I ran PBEsol calculations in the unnamed code for 13 crystals of space group P-43m, and the table collects the resulting mean nearest-neighbour distance, Debye temperature, Young's modulus and band gap. Calculations of this kind do not tell us whether all of these crystals can actually be made, and some of them exist only on paper.

```
crystal      mean nearest-neighbour distance (Å)  elastic Debye temperature (K)  Young's modulus (GPa)  band gap (eV)
GeC7                                      1.6435                           1419                 727.90           2.29
B4PN3                                     1.6596                           1512                 610.97           1.52
Ti4PdPt3Ge4                               2.5528                            331                 164.68           0.87
Hg3PbS4                                   2.5882                            112                  20.24           0.59
Si5Ge3                                    2.3748                            483                 141.75           0.38
LuY3Ni4Sb4                                2.6980                            343                 158.51           0.28
V4Fe4BiSb3                                2.4809                            334                 148.36           0.27
Sc4Au4Ge3Sn                               2.6923                            278                 120.92           0.26
Zn3GaN4                                   1.9372                            404                 117.98           0.00
Hg4TeS3                                   2.5935                            148                  38.00           0.00
Al4PN3                                    1.9923                            748                 209.28           0.00
Ga4PN3                                    2.0320                            534                 203.31           0.00
In4PN3                                    2.2320                            331                 111.23           0.00
```

- The highest Debye temperature in the table belongs to B4PN3 (1512 K), and the lowest to Hg3PbS4 (112 K).
- If you compare Debye temperatures and Young's moduli, the crystals with the higher Debye temperatures mostly also have the higher Young's moduli.
- An example that does not fit is Zn3GaN4 against Ti4PdPt3Ge4: 404 K against 331 K in Debye temperature, but 117.98 GPa against 164.68 GPa in Young's modulus, so the Young's modulus of Zn3GaN4 is lower.